The table below lists the volume per atom and density of states near the Fermi level of 12 crystals of space group R-3m. All values were calculated with PBE using VASP.

| crystal | volume per atom (Å³) | DOS within 0.2 eV of the Fermi level (states/eV per atom) |
|---|---|---|
| TaV3N4 | 9.303 | 0.775 |
| Pb2NCl | 23.175 | 0.113 |
| Mg2Ni3B | 11.838 | 0.494 |
| Li3Al2 | 16.120 | 0.195 |
| In2SeN | 18.744 | 0.251 |
| Mg | 22.917 | 0.397 |
| AuPd | 16.585 | 0.652 |
| GaPd3BiS2 | 19.500 | 0.426 |
| LiGaTe2 | 25.081 | 0.393 |
| Fe4Pt | 12.752 | 0.745 |
| MgCoO2 | 9.508 | 0.695 |
| In2SbN | 20.815 | 0.432 |

The density of states near the Fermi level ranges from 0.113 states/eV per atom for Pb2NCl to 0.775 states/eV per atom for TaV3N4. The volume per atom and the density of states near the Fermi level are broadly related in the opposite sense, a larger volume per atom usually going with a lower density of states near the Fermi level. Comparison of In2SbN with Li3Al2 shows a departure from this pattern. The volume per atom of In2SbN is larger (20.815 Å³ compared with 16.120 Å³), whereas its density of states near the Fermi level is higher (0.432 states/eV per atom compared with 0.195 states/eV per atom). A nearly equal volume per atom is found for Pb2NCl (23.175 Å³) and Mg (22.917 Å³), whereas the density of states near the Fermi level is 0.113 states/eV per atom for the former and 0.397 states/eV per atom for the latter.

Volumes obtained with PBE are usually slightly larger than the measured ones, so the densities come out slightly too low.